A table of band gap, maximum atomic spin moment and volume per atom for crystals of space group R3c

I calculated the band gap, maximum atomic spin moment and volume per atom of 8 crystals of space group R3c with r2SCAN. The program used was the unnamed code. The results are collected in the table. Unlike the other values, the mean atomic mass is not a result of the calculations. It is taken from the formula.

```
crystal  band gap (eV)  mean atomic mass (u)  max. spin moment of an atom (μB)  volume per atom (Å³)
GdGaO3            4.51                    55                              6.86                11.195
CrBiO3            2.28                    62                              2.51                11.904
TiNiO3            2.00                    31                              1.62                 9.996
TiMnO3            1.35                    30                              4.10                10.685
VCrO3             0.00                    30                              2.31                 9.796
MgRuO3            0.00                    35                              1.15                10.313
VFeO3             0.00                    31                              3.70                 9.944
TiCrO3            0.00                    30                              2.52                10.070
```

Crystals with a larger volume per atom tend to have a larger band gap as well. This is a general trend and not a strict rule. Comparing MgRuO3 and TiNiO3 shows an exception. The volume per atom is larger for MgRuO3 (10.313 Å³) than for TiNiO3 (9.996 Å³). The band gap, however, is smaller for MgRuO3 (0.00 eV) than for TiNiO3 (2.00 eV).